## Results for crystals of space group P-4m2: volume per atom, minimum optical phonon frequency and maximum zone-centre phonon frequency without LO shift

The table lists the volume per atom, minimum optical phonon frequency and maximum zone-centre phonon frequency without LO shift of 12 crystals of space group P-4m2, which we calculate with MACE-MPA-0 in MACE. The mean atomic mass does not come from the calculations. It follows from the formula.

```
crystal      volume per atom (Å³)  mean atomic mass (u)  min. optical phonon at Γ (cm⁻¹)  max. phonon at Γ, no LO shift (cm⁻¹)
TlCuTe2                      32.5                   131                            32.51                                145.80
MgZn2HgTe4                   32.7                   108                            30.45                                255.69
TiFeNi3Pt3                   13.5                   108                            91.87                                236.63
Al2CuPtRu2                   16.8                    86                          -104.82                                331.41
Si3Ge4Pb                     23.9                    73                            47.72                                305.49
Fe2CuAuP2                    13.9                    72                          -100.73                                306.10
Al2Co2CuPt                   15.7                    72                           -46.53                                369.70
LiGa3As2Se2                  23.8                    65                            54.34                                350.36
FeCo2Ni4Pd                   11.7                    64                           128.80                                241.44
Ga3CuP2Se2                   21.8                    62                            55.14                                338.46
ZrTa2GeO8                    11.5                    54                          -105.62                                652.42
HfMo2SnO8                    10.9                    51                            55.10                                620.79
```

The table shows a tendency for the mean atomic mass to increase with the volume per atom. A comparison of LiGa3As2Se2 and TiFeNi3Pt3 runs against this tendency. LiGa3As2Se2 has the larger volume per atom of the two (23.8 Å³ against 13.5 Å³), while its mean atomic mass (65 u) is lower than that of TiFeNi3Pt3 (108 u). A further exception appears for Ga3CuP2Se2 and Fe2CuAuP2. Although Ga3CuP2Se2 has the larger volume per atom, with 21.8 Å³ against 13.9 Å³ for Fe2CuAuP2, the calculation gives Ga3CuP2Se2 a mean atomic mass of 62 u, which is lower than the 72 u of Fe2CuAuP2. The volume per atom spans from 10.9 Å³ for HfMo2SnO8 to 32.7 Å³ for MgZn2HgTe4. The 3 crystals that contain iron have a mean volume per atom of 13.0 Å³, and the others have one of 21.1 Å³.

A negative value in the frequency column marks an imaginary mode. Where such a mode appears, the structure does not remain stable in this form.